**Calculated density and mean nearest-neighbour distance of crystals of space group F-43m**

For 8 crystals of space group F-43m we calculated the density and mean nearest-neighbour distance with r2SCAN, running VASP, and the results are summarised below. Note on the columns: the mean atomic mass is taken from the formula, not calculated.

```
crystal	mean atomic mass (u)	density (g/cm³)	mean nearest-neighbour distance (Å)
V4GaO8	31	5.1	1.89
BaSrZrGeO6	48	6.3	2.12
BaSrCaMoO6	46	5.2	2.16
TiAlNi4	52	7.2	2.46
InNi2Cu	74	9.4	2.57
Zn2GaPt	99	11.3	2.66
RbKLiInCl6	46	3.0	2.73
Mg2AlPd	46	4.6	2.77
```

The highest density belongs to Zn2GaPt (11.3 g/cm³), the lowest density to RbKLiInCl6 (3.0 g/cm³). Crystals with a higher density tend to have a higher mean atomic mass as well.

Not every pair fits. V4GaO8 has a density of 5.1 g/cm³ and RbKLiInCl6 one of 3.0 g/cm³, yet the mean atomic mass of V4GaO8 (31 u) is lower than that of RbKLiInCl6 (46 u). With a volume per atom of 25.8 Å³ against 10.1 Å³ for V4GaO8, RbKLiInCl6 ends up less dense even though its atoms are heavier.